Elastic constant C44 and volume per atom of crystals of space group Pm-3m

The table below lists 7 crystals of space group Pm-3m. For each crystal it gives the elastic constant C44 and volume per atom. All values were calculated with r2SCAN in GPAW 26.7.0.

<table>
<tr><th>crystal</th><th>C44 (GPa)</th><th>volume per atom (Å³)</th></tr>
<tr><td>Sr3AsBr3</td><td>14</td><td>34.998</td></tr>
<tr><td>Te</td><td>2</td><td>32.189</td></tr>
<tr><td>Sb</td><td>14</td><td>29.338</td></tr>
<tr><td>Pb4Se3S</td><td>18</td><td>28.766</td></tr>
<tr><td>Ca3AsCl3</td><td>21</td><td>27.161</td></tr>
<tr><td>Sn4Se3S</td><td>19</td><td>26.442</td></tr>
<tr><td>Sc3TlC</td><td>87</td><td>18.668</td></tr>
</table>

There is a tendency in the table. Crystals with a higher elastic constant C44 generally show a smaller volume per atom. It holds for most crystals, but not necessarily for all. Take Sr3AsBr3 and Te as a counterexample. Their elastic constant C44 values are 14 GPa and 2 GPa. Their volume per atom values are 34.998 Å³ and 32.189 Å³. So Sr3AsBr3 has the higher elastic constant C44, but its volume per atom is larger. Which crystal has the largest volume per atom? The answer is Sr3AsBr3, with 34.998 Å³. The smallest volume per atom is found for Sc3TlC, with 18.668 Å³.